# Crystals that contain aluminium: minimum direct gaps

We calculate the minimum direct gaps of 7 crystals that contain aluminium with HSE06@PBE in GPAW, and the following table reports the results. The crystal structures used here come from an earlier relaxation with PBEsol. We derive the mean atomic mass from the formula alone, not from the calculations.

```
crystal      structure  mean atomic mass (u)  minimum direct gap (eV)
AlGaB2N4          P3m1                  21.8                     4.23
Al4AsP3             Cm                  34.5                     2.43
LuYAl2O6         Fm-3m                  41.4                     4.81
BaHfAl2O6        I-42m                  46.6                     5.15
Al4Ga3As5P2         Cm                  53.8                     2.37
Al3Sb2P         Cmc2_1                  59.2                     2.00
AlInTeC            R3m                  70.4                     1.12
```

Among these crystals, BaHfAl2O6 has the largest minimum direct gap, 5.15 eV, and AlInTeC the smallest, 1.12 eV. Crystals with a higher mean atomic mass mostly have a smaller minimum direct gap.

BaHfAl2O6 and AlGaB2N4 depart from the trend. With a mean atomic mass of 46.6 u, BaHfAl2O6 exceeds AlGaB2N4 (21.8 u), yet the minimum direct gap of BaHfAl2O6, 5.15 eV, is larger than that of AlGaB2N4, 4.23 eV. The 3 crystals that contain phosphorus have a mean minimum direct gap of 2.27 eV, the others one of 3.83 eV.